Results for films that contain oxygen: ionisation energy, minimum direct gap and electron affinity

This table collects the ionisation energy, minimum direct gap and electron affinity of 7 films that contain oxygen. Each value was calculated in CP2K 2026.2 with revPBE+D3(BJ). The crystal structures used in these calculations had previously been relaxed with PBE.

```
crystal	crystal structure	film	ionisation energy (eV)	minimum direct gap (eV)	electron affinity (eV)
Ba2PbO4(001)	I4/mmm	6.7 Å	3.627	1.6	2.09
GaInCu2O4(11-20)	P-3m1	8.0 Å	4.506	0.2	4.32
LaGaO3(11-20)	R-3c	11.2 Å	6.037	2.6	3.43
AlGaO3(11-20)	R-3	4.9 Å	6.630	2.0	4.62
GaInO3(100)	C2/m	6.5 Å	6.704	1.9	4.84
Sn3PbO8(010)	Cmmm	6.9 Å	7.624	0.6	7.10
SnSiO4(110)	I4_1/amd	4.6 Å	7.901	1.7	6.21
```

The electron affinity and the ionisation energy tend to rise together: where the electron affinity is larger, the ionisation energy is mostly higher too. GaInCu2O4(11-20) and LaGaO3(11-20) run against this tendency. GaInCu2O4(11-20) has the larger electron affinity of the two (4.32 eV and 3.43 eV), while its ionisation energy is lower (4.506 eV and 6.037 eV). With 7.901 eV, the ionisation energy of SnSiO4(110) is the highest in the table. That of Ba2PbO4(001), 3.627 eV, is the lowest.